Table of minimum optical phonon frequency, mean nearest-neighbour distance and maximum zone-centre phonon frequency without LO shift for crystals that contain silicon

For this table I ran VASP with r2SCAN on 10 crystals that contain silicon and took their minimum optical phonon frequency, mean nearest-neighbour distance and maximum zone-centre phonon frequency without LO shift from the output.

```
crystal	structure	min. optical phonon at Γ (cm⁻¹)	mean nearest-neighbour distance (Å)	max. phonon at Γ, no LO shift (cm⁻¹)
TiSi3C4	Amm2	199.15	1.903	827.7
SiGe	Pmna	78.04	2.380	496.6
SiGe	wurtzite	79.43	2.400	413.0
NiPtSi	half-Heusler	209.27	2.410	370.3
V3Si	Pm-3n	75.71	2.410	349.7
NiMoSi	half-Heusler	254.36	2.415	292.3
LaIrSi3	I4mm	115.95	2.542	380.9
ZrMoSi	Pnma	131.81	2.600	400.6
Si3Sn5	P-43m	55.11	2.647	334.7
CaMgSi	Pnma	125.65	2.850	300.9
```

There is a loose tendency for crystals with a higher maximum zone-centre phonon frequency without LO shift to have a smaller mean nearest-neighbour distance. Compare ZrMoSi with V3Si. The maximum zone-centre phonon frequency without LO shift of ZrMoSi is 400.6 cm⁻¹, that of V3Si 349.7 cm⁻¹, but the mean nearest-neighbour distance of ZrMoSi, 2.600 Å, is larger than that of V3Si, 2.410 Å. CaMgSi comes out on top in mean nearest-neighbour distance at 2.850 Å, while TiSi3C4 sits at the bottom with 1.903 Å.